Comparing density and mean nearest-neighbour distance among crystals of three elements

The table below lists the density and mean nearest-neighbour distance of 15 crystals of three elements. All values were calculated with rev-vdW-DF2 in VASP 6.6.1.

```
crystal          density (g/cm³)  mean nearest-neighbour distance (Å)
GaIn3Se4 (P3m1)             5.27                                 2.63
GaBAs2 (P-6m2)              4.09                                 2.19
Ga2TeSe2 (R-3m)             5.93                                 2.62
B7SbN8 (Cmm2)               3.48                                 1.50
B8PN7 (Fmm2)                2.29                                 1.49
V2PbO6 (C2/m)               5.25                                 1.81
NbAlTe4 (I222)              5.02                                 2.64
AlBAs2 (Pmma)               3.61                                 2.07
ZrPbSe3 (R3m)               6.53                                 2.74
Al2BN3 (Amm2)               2.69                                 1.58
CoNiO4 (Amm2)               5.58                                 1.85
PdPtS2 (R3m)                8.62                                 2.33
WMoTe4 (Pmmn)               8.60                                 2.73
TiVC (R3m)                  5.15                                 2.04
TiCuAg2 (P3m1)              8.59                                 2.73
```

Of the crystals in the table, ZrPbSe3 has the largest mean nearest-neighbour distance, 2.74 Å, and B8PN7 has the smallest, 1.49 Å. When we compare density and mean nearest-neighbour distance, we find that the two tend to rise together: a higher density mostly goes with a larger mean nearest-neighbour distance. The tendency does not hold for every pair. Compare CoNiO4 and NbAlTe4: CoNiO4 has the higher density (5.58 g/cm³ against 5.02 g/cm³), while its mean nearest-neighbour distance is smaller (1.85 Å against 2.64 Å). Compare GaIn3Se4 with V2PbO6. With a density of 5.27 g/cm³ and 5.25 g/cm³ respectively, they are very close in this respect, whereas the mean nearest-neighbour distance is 2.63 Å for GaIn3Se4 and 1.81 Å for V2PbO6.